Comparing volume per atom, elastic constant C13 and elastic constant C11 across crystals of three elements

Below, the table shows the volume per atom, elastic constant C13 and elastic constant C11 of 16 crystals of three elements, as we calculate them with MACE-MPA-0 in MACE.

```
crystal   structure  volume per atom (Å³)  C13 (GPa)  C11 (GPa)
SiSn2Pb         R3m                 32.75         28         58
Ag2ICl         R-3m                 25.60         29         47
MgHgS2          R3m                 25.15         35         84
Mg2ZnS3        P3m1                 22.21         38         96
Al6Ni3Ag      P-3m1                 14.83         68        215
GaIn3Pt2      P-4m2                 21.65         71        118
AlAuS2        P-3m1                 17.55         77        105
Al6Cu2Ru     I4/mmm                 16.51         82        147
Ba3Ru2O7     I4/mmm                 14.90         87        157
TaSnC2        P-4m2                 15.65         93        189
AlCoAg         I4mm                 14.05        104        181
Al5NiW2      P4/mmm                 14.26        108        189
BePbN2        I-42d                 12.00        123        231
TaAlO4        I-4m2                 11.80        127        355
ZrHf4N5        I4/m                 11.77        161        481
Hf3CN2       I4/mmm                 11.82        164        520
```

Most crystals follow one pattern here: the larger the volume per atom, the lower the elastic constant C11. Compared with AlCoAg, Al6Ni3Ag goes against the trend. It has a larger volume per atom, 14.83 Å³ instead of 14.05 Å³, and still its elastic constant C11 of 215 GPa is higher than the 181 GPa of AlCoAg. For the elastic constant C11, we find a mean of 411 GPa among the 3 crystals that contain nitrogen and a mean of 149 GPa among the others. The volume per atom is almost the same for BePbN2 (12.00 Å³) and Hf3CN2 (11.82 Å³). Their elastic constants C11, 231 GPa and 520 GPa, are clearly different.